We report the mean nearest-neighbour distance and electron affinity of 9 films with (11-20) faces that contain phosphorus, calculated at the PBEsol level with GPAW 26.7.0.

| crystal | crystal structure | film | mean nearest-neighbour distance (Å) | electron affinity (eV) |
|---|---|---|---|---|
| Al2InAsP2(11-20) | P3m1 | 6.0 Å | 2.394 | 4.99 |
| In2SbP(11-20) | P3m1 | 8.7 Å | 2.590 | 3.88 |
| AlInAsP(11-20) | P3m1 | 4.1 Å | 2.387 | 3.76 |
| B2PN(11-20) | R3m | 7.2 Å | 1.630 | 4.94 |
| In2AsP(11-20) | R3m | 8.4 Å | 2.547 | 4.01 |
| AlGa2As2P(11-20) | P3m1 | 4.0 Å | 2.363 | 3.78 |
| MgZnPI(11-20) | P3m1 | 8.5 Å | 2.405 | 4.01 |
| CdSnAsP(11-20) | R3m | 8.5 Å | 2.544 | 4.55 |
| AlInSbP(11-20) | R3m | 4.3 Å | 2.438 | 3.75 |

Electron affinities range from 3.75 eV for AlInSbP(11-20) to 4.99 eV for Al2InAsP2(11-20). Within this table, mean nearest-neighbour distance gives little indication of electron affinity. The mean nearest-neighbour distance barely separates Al2InAsP2(11-20) (2.394 Å) from AlGa2As2P(11-20) (2.363 Å), whereas the electron affinity does (4.99 eV versus 3.78 eV).